Crystals of space group P3m1 compared by mean nearest-neighbour distance and density

Below you'll find mean nearest-neighbour distance and density for 14 crystals of space group P3m1. These are calculated values (PW91, run in VASP 6.6.1). The mean atomic mass column comes straight from the formula, not from the calculations.

```
crystal,mean nearest-neighbour distance (Å),density (g/cm³),mean atomic mass (u)
ZnGeN2,1.894,5.8,42
Mg2Zn2SeS3,2.406,3.3,44
BaSiCO,1.983,4.9,48
LaYO3,2.332,6.0,55
BaGeCO,2.106,5.5,59
Si2GeSn,2.491,4.1,62
BaSnCO,2.256,5.6,71
SiSn,2.632,4.3,73
Si3Ge9Sn4,2.523,4.8,76
NbCrW3N5,2.160,12.6,77
Co2AgRh,2.523,10.1,82
Cd2AsCl,2.648,4.5,84
LiInTe2,2.758,4.6,94
Cd3TeSeS,2.657,5.2,96
```

- There is a general tendency for the mean nearest-neighbour distance to be larger where the mean atomic mass is higher, with some exceptions.
- A case that breaks the pattern is NbCrW3N5. Its mean atomic mass is higher than that of Si2GeSn (77 u vs. 62 u), and still its mean nearest-neighbour distance is smaller, 2.160 Å against 2.491 Å for Si2GeSn.
- BaGeCO and Mg2Zn2SeS3 are another exception: BaGeCO has the higher mean atomic mass (59 u against 44 u), but its mean nearest-neighbour distance is smaller (2.106 Å against 2.406 Å).
- Going down the group in BaSiCO 1.983 Å, BaGeCO 2.106 Å, BaSnCO 2.256 Å, the mean nearest-neighbour distance rises with each step.
- At the top end for mean nearest-neighbour distance is LiInTe2 with 2.758 Å. At the bottom is ZnGeN2 with 1.894 Å.

One caveat: these calculations say nothing about whether every crystal here can be made, and some are purely hypothetical.